The following table holds calculated density of states near the Fermi level, formation energy and mean nearest-neighbour distance for 13 crystals of space group P3m1 that contain ruthenium. We run all calculations with PBEsol in the unnamed code.

```
crystal,DOS within 0.2 eV of the Fermi level (states/eV per atom),formation energy (eV/atom),mean nearest-neighbour distance (Å)
V3RuCN3,0.555,-0.73,2.013
RuMoN2,0.667,-0.01,2.072
RuW3CN3,0.607,-0.09,2.103
ZrHfRuN3,0.320,-1.18,2.185
CoNiRuSi6,0.345,-0.47,2.315
CoCu2Ru,0.953,0.17,2.491
AlNiRu,0.930,-0.16,2.503
NiRu,1.302,0.13,2.511
CuRu,1.073,0.25,2.577
AgRhRu2,1.042,0.19,2.628
AgRh2Ru,1.341,0.21,2.635
IrRu,0.865,-0.03,2.641
AgPt2Ru,1.137,0.17,2.694
```

AgPt2Ru shows the largest mean nearest-neighbour distance in the table, at 2.694 Å, while V3RuCN3 has the smallest, at 2.013 Å. In most cases, a higher density of states near the Fermi level goes together with a larger mean nearest-neighbour distance. One departure is seen for NiRu, whose density of states near the Fermi level of 1.302 states/eV per atom is higher than the 0.865 states/eV per atom of IrRu, while its mean nearest-neighbour distance of 2.511 Å is smaller than the 2.641 Å of IrRu. RuMoN2 and CoNiRuSi6 likewise go against it. With 0.667 states/eV per atom, RuMoN2 has a higher density of states near the Fermi level than CoNiRuSi6 with 0.345 states/eV per atom, yet the mean nearest-neighbour distance of RuMoN2 (2.072 Å) is smaller than that of CoNiRuSi6 (2.315 Å).

Keep in mind that the calculations do not tell us which of these crystals can be made. Some of them exist only on paper.